### Calculation record: maximum atomic spin moments of crystals of space group P4/mmm

The following table holds the maximum atomic spin moments of 11 crystals of space group P4/mmm. The values come from calculations in PySCF 2.15.1 with PBE. The mean atomic mass follows from the chemical formula and is not a result of the calculations.

| crystal | max. spin moment of an atom (μB) | mean atomic mass (u) |
|---|---|---|
| CoRh | 1.749 | 81 |
| Ca2NbFeO6 | 3.386 | 32 |
| Fe2CoNi | 2.948 | 57 |
| Sr3Fe2CuO6 | 3.209 | 45 |
| Sr3ZnFe2O6 | 3.162 | 45 |
| Eu2TeS | 7.049 | 116 |
| MnCu3 | 3.806 | 61 |
| PrLuSn6 | 2.761 | 129 |
| AgIr | 0.711 | 150 |
| Cu6PdRuN2 | 1.550 | 62 |
| CrMoO6 | 0.248 | 30 |

Eu2TeS shows the largest maximum atomic spin moment in the table, 7.049 μB. The smallest maximum atomic spin moment, 0.248 μB, belongs to CrMoO6. Ordering the crystals by mean atomic mass gives no recognisable order in the maximum atomic spin moment.